We take 8 crystals of two elements and compare their Fermi velocity and density of states near the Fermi level, calculated with r2SCAN using VASP 6.6.1. The atoms sit where a prior PBE relaxation put them.

\begin{tabular}{lrrr}
\hline
crystal & structure & mean Fermi velocity (×10⁵ m/s) & DOS within 0.2 eV of the Fermi level (states/eV per atom) \\
\hline
VB2 & P6/mmm & 5.0 & 0.385 \\
Ir2P & antifluorite & 10.8 & 0.273 \\
MgCu2 & I4/mmm & 11.0 & 0.300 \\
Ga2Ag & P4/mmm & 10.1 & 0.324 \\
W3Mo & R-3m & 8.1 & 0.438 \\
CoCu & WC type & 5.3 & 0.513 \\
GaBi & NiAs type & 9.7 & 0.579 \\
CuPd3 & Pmmm & 2.4 & 1.330 \\
\hline
\end{tabular}

The highest density of states near the Fermi level belongs to CuPd3, at 1.330 states/eV per atom, and the lowest density of states near the Fermi level to Ir2P, at 0.273 states/eV per atom. A higher Fermi velocity usually comes with a lower density of states near the Fermi level here, with some exceptions. The trend fails for GaBi and VB2. GaBi leads in Fermi velocity, 9.7 ×10⁵ m/s to 5.0 ×10⁵ m/s, and yet its density of states near the Fermi level of 0.579 states/eV per atom is higher than the 0.385 states/eV per atom of VB2.